Calculations with PBEsol in the unnamed plane-wave code gave the maximum gap near the Fermi level, distance to the site's neighbours and change in volume per atom of the 7 point defects in crystals that contain zinc listed here.

| crystal | crystal structure | defect | max. gap near the Fermi level (eV) | mean distance to neighbours (Å) | change in volume (%) |
|---|---|---|---|---|---|
| BaZn2O3 | Immm | 25% In | 0.95 | 2.197 | 7.190 |
| ZnSnP2 | I-42d | 25% In | 0.54 | 2.542 | 4.625 |
| Zn5CdTe6 | Cm | I-doped, cell of 24 atoms | 0.91 | 2.846 | 2.232 |
| Zn2CdSe3 | P6_3mc | Mg-doped, cell of 36 atoms | 0.84 | 2.571 | 0.914 |
| ZnIn2Se4 | I-4 | Sn-doped, −1% biaxial strain in the (001) plane, cell of 35 atoms | 0.67 | 2.691 | 0.523 |
| ZnCdHgTe3 | P1 | Sb-doped, cell of 36 atoms | 0.26 | 2.648 | −0.322 |
| Mg2ZnCd3O6 | Cm | Ag-doped, cell of 24 atoms | 0.21 | 2.177 | −1.221 |

The crystals with the larger change in volume per atom generally also had the larger maximum gap near the Fermi level. An exception was ZnSnP2 with 25% In: its change in volume per atom of 4.625 % was larger than the 0.914 % of Mg-doped Zn2CdSe3, yet its maximum gap near the Fermi level, 0.54 eV, was smaller than that of Mg-doped Zn2CdSe3, 0.84 eV.